### The mean nearest-neighbour distance, density and formation energy of crystals that contain cobalt, as calculated

Below, the mean nearest-neighbour distance, density and formation energy are listed for 16 crystals that contain cobalt. These values were obtained from calculations with PET-OMat-S in UPET. Calculations of this kind do not show whether all of these crystals can be made, and some of them exist only on paper.

| crystal | mean nearest-neighbour distance (Å) | density (g/cm³) | formation energy (eV/atom) |
|---|---|---|---|
| HfCo2Sn (Heusler) | 2.71 | 11.31 | -0.394 |
| AlCoAg2 (Heusler) | 2.70 | 8.27 | 0.160 |
| TaCo2Rh (P4/mmm) | 2.63 | 12.84 | -0.344 |
| CoNi2Ru (P-6m2) | 2.50 | 9.79 | 0.124 |
| VCo2Ge (Heusler) | 2.50 | 8.35 | -0.235 |
| MnFeCoNi5 (P4/mmm) | 2.49 | 8.67 | -0.016 |
| MnFeCo2Ni4 (P-4m2) | 2.48 | 8.66 | -0.060 |
| Co7Ir (Fmmm) | 2.48 | 11.00 | 0.028 |
| VCo2Pt2Ge (P-6m2) | 2.46 | 12.65 | -0.158 |
| MnFeCo6 (Pmm2) | 2.46 | 8.98 | 0.036 |
| Fe3Co2Ni (P4/mmm) | 2.46 | 8.31 | -0.010 |
| FeCo (Cmme) | 2.44 | 8.38 | 0.013 |
| Mn3Fe3Co2 (P-4m2) | 2.44 | 8.22 | 0.031 |
| CoPtSiGe (P2_1) | 2.41 | 10.68 | -0.303 |
| CoAgSi2 (Pmn2_1) | 2.35 | 6.10 | 0.021 |
| CoNiSi2 (Pmc2_1) | 2.28 | 6.05 | -0.511 |

The formation energy ranges from -0.511 eV/atom for CoNiSi2 to 0.160 eV/atom for AlCoAg2. In this table, the density does not follow the formation energy in any clear way. The mean formation energy is -0.264 eV/atom among the 3 crystals that contain silicon and -0.063 eV/atom among the others.